Below you will find 17 crystals of space group P3m1. Their longitudinal speed of sound, Debye temperature and maximum zone-centre phonon frequency without LO shift were calculated with PET-MAD-S 1.6, and UPET 0.3.1 was the program used.

| crystal | longitudinal speed of sound (km/s) | elastic Debye temperature (K) | max. phonon at Γ, no LO shift (cm⁻¹) |
|---|---|---|---|
| Cd4HgTe5 | 3.04 | 151.78 | 158.68 |
| Ge2SnTe2Se | 3.07 | 201.54 | 184.46 |
| Ga5GePb2 | 3.17 | 170.12 | 285.84 |
| Mg3Cd3Te5Se | 3.36 | 163.77 | 307.02 |
| Mg2Zn2TeSe3 | 4.17 | 243.12 | 330.42 |
| Ga6Sb3AsP2 | 4.60 | 303.13 | 355.07 |
| Mg5HgTe3S3 | 4.09 | 223.09 | 377.79 |
| Al2CuPt | 4.60 | 320.37 | 379.40 |
| Mg4TeSeS2 | 4.97 | 280.04 | 392.83 |
| Si5Ge6Pb | 5.07 | 333.47 | 401.09 |
| AlGa3Sb2P2 | 4.93 | 322.04 | 427.09 |
| TaVN2 | 5.77 | 338.56 | 633.26 |
| Nb2Mo2CN3 | 7.73 | 696.77 | 649.03 |
| Al3SbPN | 5.67 | 340.62 | 712.74 |
| NbSi3C4 | 9.56 | 818.80 | 846.78 |
| TaV2Si3C6 | 8.24 | 685.68 | 859.65 |
| TiSi2C3 | 10.01 | 856.61 | 878.23 |

One trend stands out: when the longitudinal speed of sound is higher, the maximum zone-centre phonon frequency without LO shift is in most cases higher too. Not every pair follows it. Compare Mg2Zn2TeSe3 and Mg5HgTe3S3: the longitudinal speed of sound of Mg2Zn2TeSe3 is 4.17 km/s, that of Mg5HgTe3S3 is 4.09 km/s, but for the maximum zone-centre phonon frequency without LO shift we find 330.42 cm⁻¹ for Mg2Zn2TeSe3 and 377.79 cm⁻¹ for Mg5HgTe3S3, so the maximum zone-centre phonon frequency without LO shift of Mg2Zn2TeSe3 is lower.

The highest maximum zone-centre phonon frequency without LO shift belongs to TiSi2C3, at 878.23 cm⁻¹. At the other end sits Cd4HgTe5, whose maximum zone-centre phonon frequency without LO shift of 158.68 cm⁻¹ is the lowest in the table. Of the crystals listed, 4 contain carbon. Their mean maximum zone-centre phonon frequency without LO shift is 808.42 cm⁻¹, while the others have a mean of 380.44 cm⁻¹.